Crystals that contain sulfur, with calculated volume per atom and minimum direct gap

Listed below are 12 crystals that contain sulfur. For each, the volume per atom and minimum direct gap were calculated with SCAN+rVV10, using VASP 6.6.1.

| crystal | structure | volume per atom (Å³) | minimum direct gap (eV) |
|---|---|---|---|
| Al2S3 | I4_1md | 23.434 | 3.60 |
| ZnS | P6_3mc | 19.220 | 2.73 |
| Na2CuPS4 | I-4 | 20.248 | 2.45 |
| InS | Pnnm | 24.066 | 2.05 |
| WS2 | R3m | 17.968 | 1.92 |
| CdS | zinc blende | 25.018 | 1.46 |
| PtS2 | CdI2 type | 18.895 | 1.31 |
| MgCd2S3 | Immm | 19.262 | 1.15 |
| MgSn2S3 | Immm | 22.318 | 0.91 |
| CuAu2PS4 | I-4 | 18.981 | 0.72 |
| Cd5HgSe2S4 | P3m1 | 26.171 | 0.64 |
| TiS3 | P2_1/m | 18.476 | 0.52 |

Knowing the volume per atom of a crystal here gives no clear hint about its minimum direct gap. Among these crystals, the volume per atom is largest for Cd5HgSe2S4 (26.171 Å³). It is smallest for WS2 (17.968 Å³).